Minimum optical phonon frequency and lattice parameter a of crystals of space group P3m1 that contain sulfur

Below are 17 crystals of space group P3m1 that contain sulfur with their minimum optical phonon frequency and lattice parameter a, each calculated with PBE using GPAW 26.7.0.

| crystal | min. optical phonon at Γ (cm⁻¹) | a (Å) |
|---|---|---|
| ZnBeS2 | 110.98 | 3.642 |
| Ga2CS | 98.55 | 3.537 |
| MgZnSeS | 70.76 | 4.031 |
| GaCuSeS | 47.91 | 3.937 |
| CuInS2 | 45.03 | 3.948 |
| Zn4TeSeS2 | 38.34 | 4.028 |
| ZnCd2SeS2 | 33.85 | 4.122 |
| MgCd3Se2S2 | 31.88 | 4.249 |
| ZnSnSeS | 30.85 | 4.019 |
| Cd3TeSeS | 28.50 | 4.409 |
| Cd4TeSeS2 | 25.82 | 4.345 |
| Zn2Cd2TeS3 | 24.71 | 4.111 |
| Zn3HgSeS3 | 23.83 | 3.960 |
| SnPb2SeS2 | 23.74 | 4.254 |
| CdHgTeS | 23.23 | 4.457 |
| Hg2SeS | 22.71 | 4.338 |
| Hg3TeSeS | 17.97 | 4.460 |

Minimum optical phonon frequency and lattice parameter a mostly move in opposite directions here. ZnCd2SeS2 runs against this: its minimum optical phonon frequency is higher than that of Zn3HgSeS3 (33.85 cm⁻¹ against 23.83 cm⁻¹), but its lattice parameter a is larger (4.122 Å against 3.960 Å). The tendency also fails for Cd3TeSeS and SnPb2SeS2. Although the minimum optical phonon frequency of Cd3TeSeS is higher (28.50 cm⁻¹ against 23.74 cm⁻¹), its lattice parameter a is larger (4.409 Å against 4.254 Å for SnPb2SeS2). ZnBeS2 has the highest minimum optical phonon frequency in the table (110.98 cm⁻¹), and Hg3TeSeS has the lowest (17.97 cm⁻¹).